Calculations with UPET at the PET-OMat-S level supply the density, formation energy and volume per atom of the 8 crystals of two elements assembled in the table. The mean atomic mass requires no calculation, since it is fixed by the formula of each crystal.

```
crystal,density (g/cm³),formation energy (eV/atom),mean atomic mass (u),volume per atom (Å³)
AlAg (Fd-3m),6.457,0.084,67,17.3
Mn3Fe (Fm-3m),8.081,0.049,55,11.3
SiGe (C2/m),3.808,0.016,50,22.0
W3Mo5 (Im-3m),13.436,-0.010,129,15.9
BaRh2 (cubic Laves),9.059,-0.051,114,21.0
RhGe (NiAs type),8.994,-0.475,88,16.2
YB4 (P4/mbm),4.326,-0.586,26,10.1
GdN (zinc blende),7.462,-1.467,86,19.1
```

Across the table, the mean atomic mass and the volume per atom appear largely unrelated. Of the crystals in the table, SiGe has the largest volume per atom, at 22.0 Å³, while YB4 has the smallest, at 10.1 Å³.